Crystals that contain cobalt: density of states near the Fermi level and electron–phonon coupling constant

Using the unnamed code with PBEsol, we computed the density of states near the Fermi level and electron–phonon coupling constant of 7 crystals that contain cobalt. The table summarizes the results.

```
crystal      structure  DOS within 0.2 eV of the Fermi level (states/eV per atom)  electron–phonon coupling λ
CoNiSi4         P4/mmm                                                       0.18                        0.22
Al5Co             P2/m                                                       0.36                        0.30
Al3Co2Ru        P4/mmm                                                       0.43                        0.15
Co2P      antifluorite                                                       0.52                        0.16
TaAlCoNi          P4mm                                                       0.64                        0.34
TiCoAg2           P4mm                                                       0.65                        0.66
Ta2CoNi           Pmmm                                                       0.99                        0.65
```

Broadly, a larger electron–phonon coupling constant goes with a higher density of states near the Fermi level in this set. Compare CoNiSi4 and Al3Co2Ru: CoNiSi4 has the larger electron–phonon coupling constant, 0.22 against 0.15, yet its density of states near the Fermi level of 0.18 states/eV per atom is lower than the 0.43 states/eV per atom found for Al3Co2Ru. Of all entries, Ta2CoNi has the highest density of states near the Fermi level, at 0.99 states/eV per atom, and CoNiSi4 the lowest, at 0.18 states/eV per atom.